Calculated maximum zone-centre phonon frequency without LO shift and lattice parameter a for crystals of space group P4/m

This entry holds the maximum zone-centre phonon frequency without LO shift and lattice parameter a of 8 crystals of space group P4/m, as calculated with PBE in the unnamed plane-wave code. These results say nothing about whether every one of these crystals can actually be made, and some are known only from calculations.

```
crystal     max. phonon at Γ, no LO shift (cm⁻¹)  a (Å)
La4InSnPb4                                   128   8.30
La4InGe4Sn                                   204   7.74
La4InSi4Sn                                   369   7.57
Zn4GaNi5                                     240   6.62
Al5CoNi4                                     352   6.47
TaNbAg2O6                                    823   5.59
Na2TaNbO6                                    865   5.54
Li2TaNbO6                                    855   5.42
```

In most pairs of crystals, the one with the higher maximum zone-centre phonon frequency without LO shift has the smaller lattice parameter a. For La4InSi4Sn and Zn4GaNi5 the order is different: La4InSi4Sn has the higher maximum zone-centre phonon frequency without LO shift (369 cm⁻¹ versus 240 cm⁻¹), while its lattice parameter a (7.57 Å) is larger than that of Zn4GaNi5 (6.62 Å). Of all entries, Na2TaNbO6 shows the highest maximum zone-centre phonon frequency without LO shift (865 cm⁻¹) and La4InSnPb4 the lowest (128 cm⁻¹).